### Band gap, maximum zone-centre phonon frequency without LO shift and minimum optical phonon frequency of crystals that contain oxygen

Consider the 10 crystals that contain oxygen in the table below, whose band gap, maximum zone-centre phonon frequency without LO shift and minimum optical phonon frequency have been obtained from PBEsol calculations run in VASP. The mean atomic mass is simply obtained from the formula of each crystal, not from the calculations.

| crystal | mean atomic mass (u) | band gap (eV) | max. phonon at Γ, no LO shift (cm⁻¹) | min. optical phonon at Γ (cm⁻¹) |
|---|---|---|---|---|
| SiO2 (fluorite) | 20.0 | 1.89 | 608 | 286.81 |
| Ag2PdO2 (Immm) | 70.8 | 0.00 | 476 | 31.99 |
| K2NbSbO6 (P4/mmm) | 38.9 | 0.57 | 794 | -149.79 |
| Ag3AsO4 (P-43n) | 57.8 | 0.00 | 731 | -35.64 |
| CaZr2PbO6 (Amm2) | 52.6 | 3.20 | 755 | 41.92 |
| Hf2CO (R-3m) | 96.2 | 0.00 | 676 | 136.85 |
| Rb2Al2Sb2O7 (P-3m1) | 44.6 | 3.49 | 995 | 39.06 |
| MgHg3O4 (Cmmm) | 86.3 | 0.00 | 408 | -200.09 |
| CaZr2SnO6 (P4/mmm) | 43.7 | 2.64 | 789 | -181.57 |
| ScPb2SbO6 (Fm-3m) | 67.7 | 2.67 | 800 | -144.19 |

- There is a general tendency for the band gap to be larger in crystals whose maximum zone-centre phonon frequency without LO shift is higher, even if not every pair follows it.
- A case that runs against it is K2NbSbO6, whose maximum zone-centre phonon frequency without LO shift of 794 cm⁻¹ exceeds the 755 cm⁻¹ of CaZr2PbO6, while its band gap of 0.57 eV is smaller than the value for CaZr2PbO6, 3.20 eV.
- A second exception appears when Ag3AsO4 is compared with SiO2. Ag3AsO4 has the higher maximum zone-centre phonon frequency without LO shift (731 cm⁻¹ against 608 cm⁻¹), yet its band gap of 0.00 eV is smaller than the 1.89 eV found for SiO2.

A reader working through the table will find that a few phonon frequencies are negative. Each of these represents an imaginary frequency, and so the corresponding structure is not stable in this form. It should be kept in mind that such calculations cannot tell us whether every one of these crystals can be made. Some are known only on paper.